Table of mean nearest-neighbour distance, elastic constant C12 and Debye temperature for crystals of four elements

For 17 crystals of four elements I calculated the mean nearest-neighbour distance, elastic constant C12 and Debye temperature with PET-MAD-S 1.6 in UPET. The results are in the table that follows.

```
crystal,structure,mean nearest-neighbour distance (Å),C12 (GPa),elastic Debye temperature (K)
TaNb2V3N6,P-6,1.97,216,732.2
Nb3Mo3C2N4,P-3m1,2.20,166,656.3
TiRuWC,P-6m2,2.26,136,432.6
MoGePbO6,P312,1.97,124,350.0
Zr4PdPt3Ge4,P-43m,2.67,119,284.7
ZrHfCN,P-6m2,2.27,114,538.7
NbPtIrRu,P4mm,2.70,99,314.3
Ga2SbAsN2,P3m1,2.14,99,266.8
Cu3AuPd2Sn6,R3,2.62,90,203.2
CuAuSnSb,P3m1,2.70,69,207.5
SrZnNF,P4/nmm,2.27,54,322.2
MgZnCd4S6,P3m1,2.47,51,239.0
ScAg3Bi2Se6,P-3m1,2.86,47,190.2
Ga2CuPS2,I-4m2,2.31,33,368.2
ZnCdHgTe3,P3m1,2.74,29,166.0
Zn2CdBr4F2,I4/mmm,2.33,24,213.3
Cs2NaSbCl6,Fm-3m,2.89,10,198.8
```

Debye temperature and elastic constant C12 broadly move together. Most crystals with a higher Debye temperature also have a higher elastic constant C12. Not every crystal fits. Compared with Ga2SbAsN2, Ga2CuPS2 has a higher Debye temperature (368.2 K versus 266.8 K) but a lower elastic constant C12 (33 GPa versus 99 GPa). Averaged over the 3 crystals that contain niobium, the elastic constant C12 is 160 GPa, against 71 GPa for the rest. I find the highest elastic constant C12 for TaNb2V3N6, 216 GPa, and the lowest elastic constant C12 for Cs2NaSbCl6, 10 GPa.